This table holds calculated shear modulus, Poisson's ratio and volume per atom for 6 crystals of space group Pmn2_1. The method was PBE, and the program VASP 6.6.1.

| crystal | shear modulus (GPa) | Poisson's ratio | volume per atom (Å³) |
|---|---|---|---|
| AlHO2 | 133.12 | 0.163 | 7.255 |
| RuTeSe | 72.02 | 0.244 | 21.040 |
| Al2SeS | 17.85 | 0.277 | 25.384 |
| Ti2PdPtSi2 | 92.02 | 0.279 | 14.951 |
| LiAgCl2 | 5.83 | 0.389 | 24.061 |
| LiAgH2 | 22.23 | 0.286 | 10.645 |

As a tendency, the crystals whose shear modulus is higher show a smaller volume per atom. One departure from this concerns RuTeSe and LiAgH2. Although the shear modulus of RuTeSe is higher, at 72.02 GPa against 22.23 GPa, its volume per atom is larger, at 21.040 Å³ against 10.645 Å³. Among these crystals the volume per atom is largest for Al2SeS (25.384 Å³) and smallest for AlHO2 (7.255 Å³).